I ran r2SCAN calculations in the unnamed code for 16 crystals of space group I4/mmm, and the table below gives the minimum optical phonon frequency and phonon-limited resistivity at 300 K that came out of them.

```
crystal   min. optical phonon at Γ (cm⁻¹)  resistivity from phonons at 300 K (μΩ cm)
Cu3Pd                               148.2                                          2
NiCu2                               162.8                                          3
InCuPd2                             118.2                                          4
Pt2Si                               136.5                                          4
NbMo2                               192.2                                          5
Nb2Mo3                              109.5                                          5
CuPd2                               121.0                                          5
TaSi2                               272.2                                         10
TiMo2                               220.8                                         10
WSi2                                265.0                                         10
HfH2                               1018.8                                         13
PdPt3                               104.1                                         14
MoSi2                               279.2                                         14
TiIr3                               104.4                                         23
BaRu2As2                             76.2                                         29
Zr3In                               123.8                                         43
```

Zr3In comes out with the highest phonon-limited resistivity at 300 K in the table (43 μΩ cm), and Cu3Pd with the lowest phonon-limited resistivity at 300 K (2 μΩ cm). As far as this table goes, the phonon-limited resistivity at 300 K shows no clear dependence on the minimum optical phonon frequency. The 4 crystals that contain copper have a mean phonon-limited resistivity at 300 K of 4 μΩ cm, while the others average 15 μΩ cm.